**Results for films with (10-11) faces: work function and density of states near the Fermi level**

The table lists work function and density of states near the Fermi level for 6 films with (10-11) faces, calculated with LDA in CP2K. Structural relaxation was done beforehand, with r2SCAN.

```
crystal      crystal structure    film  work function (eV)  DOS within 0.2 eV of the Fermi level (states/eV per atom)
Ti(10-11)               P6/mmm  20.5 Å                3.90                                                      1.262
TiB2(10-11)             P6/mmm   6.1 Å                4.80                                                      0.360
Ag(10-11)                 R-3m  12.3 Å                4.88                                                      0.284
MoB2(10-11)             P6/mmm   8.2 Å                5.41                                                      0.469
VB2(10-11)              P6/mmm  15.6 Å                5.18                                                      0.384
ZrO(10-11)               P-62m   7.8 Å                3.55                                                      0.381
```

The work functions do not follow the densities of states near the Fermi level in any recognisable pattern. A mean work function of 5.13 eV holds for the 3 crystals that contain boron, compared with 4.11 eV for the others. For VB2(10-11) and ZrO(10-11) the density of states near the Fermi level is almost the same, 0.384 states/eV per atom and 0.381 states/eV per atom, but the work functions differ clearly, at 5.18 eV and 3.55 eV. No crystal here exceeds the work function of MoB2(10-11), which is 5.41 eV, and none falls below that of ZrO(10-11), which is 3.55 eV.